The effective electron mass and band gap in this table came from PBE+D3(BJ) calculations run in VASP, one for each of the 12 crystals that contain arsenic.

```json
[
  {"crystal": "B4AsN3 (P-6m2)", "electron mass (mₑ)": 0.08, "band gap (eV)": 0.4},
  {"crystal": "Mg4AsI5 (I4/mmm)", "electron mass (mₑ)": 0.34, "band gap (eV)": 1.0},
  {"crystal": "Al4SbAs2P (Amm2)", "electron mass (mₑ)": 0.21, "band gap (eV)": 0.7},
  {"crystal": "As5P3O12 (P1)", "electron mass (mₑ)": 1.13, "band gap (eV)": 3.0},
  {"crystal": "As2SeSBr2 (P2_1/m)", "electron mass (mₑ)": 0.33, "band gap (eV)": 1.2},
  {"crystal": "Ca4AsI5 (I4/mmm)", "electron mass (mₑ)": 0.43, "band gap (eV)": 1.9},
  {"crystal": "Ga4As3P (Cm)", "electron mass (mₑ)": 0.05, "band gap (eV)": 0.7},
  {"crystal": "Al2SbAs (R3m)", "electron mass (mₑ)": 0.11, "band gap (eV)": 0.5},
  {"crystal": "Si3Ge3As2P4 (Cm)", "electron mass (mₑ)": 0.31, "band gap (eV)": 0.4},
  {"crystal": "GaCuAsCl (I2_12_12_1)", "electron mass (mₑ)": 0.10, "band gap (eV)": 0.4},
  {"crystal": "Al2B4AsN5 (Amm2)", "electron mass (mₑ)": 0.40, "band gap (eV)": 0.8},
  {"crystal": "Al4B4SbAs3N4 (P-6m2)", "electron mass (mₑ)": 0.22, "band gap (eV)": 0.4}
]
```

When we lined up band gap against effective electron mass, the crystals with a larger band gap mostly had a larger effective electron mass too, though not in every case. An exception we marked was Ga4As3P. Its band gap of 0.7 eV was larger than the 0.4 eV of Si3Ge3As2P4, but its effective electron mass of 0.05 mₑ came out smaller than the 0.31 mₑ of Si3Ge3As2P4. Another case like that was As2SeSBr2 versus Al2B4AsN5. The band gap of As2SeSBr2 came out at 1.2 eV and that of Al2B4AsN5 at 0.8 eV, so As2SeSBr2 was ahead there, but the effective electron mass of As2SeSBr2 was smaller at 0.33 mₑ, compared with 0.40 mₑ for Al2B4AsN5. Calculations like these did not tell us whether all of these crystals can be made, and some of them exist only on paper.